### Ionisation energy, surface energy and electron affinity in films with (100) faces that contain oxygen

For 8 films with (100) faces that contain oxygen, the ionisation energy, surface energy and electron affinity given below were calculated with PBE using VASP 6.6.1.

```
crystal         crystal structure    film  ionisation energy (eV)  surface energy (J/m²)  electron affinity (eV)
SiGeO4(100)               P-42_1m   4.4 Å                     7.9                   0.21                     4.2
LaNbSi2O8(100)              I-4m2  10.4 Å                     6.9                   0.34                     4.5
ZnSO4(100)                    I-4  10.0 Å                     8.3                   0.36                     4.0
AlGaO3(100)                  C2/m  10.4 Å                     6.9                   0.60                     4.3
SnO2(100)                  rutile   7.2 Å                     8.0                   1.07                     6.5
YScO3(100)                   Pnma   8.6 Å                     5.8                   1.20                     2.5
Sr2MgWO6(100)                I4/m   8.4 Å                     5.3                   1.21                     3.4
Y2Si3N4O3(100)            P-42_1m   3.8 Å                     5.0                   1.67                     2.5
```

The ionisation energy broadly runs against the surface energy: crystals whose surface energy is higher mostly have a lower ionisation energy. SnO2(100) departs from this: its surface energy is higher than that of LaNbSi2O8(100) (1.07 J/m² against 0.34 J/m²), yet its ionisation energy is higher (8.0 eV against 6.9 eV). The highest surface energy, 1.67 J/m², belongs to Y2Si3N4O3(100), the lowest, 0.21 J/m², to SiGeO4(100).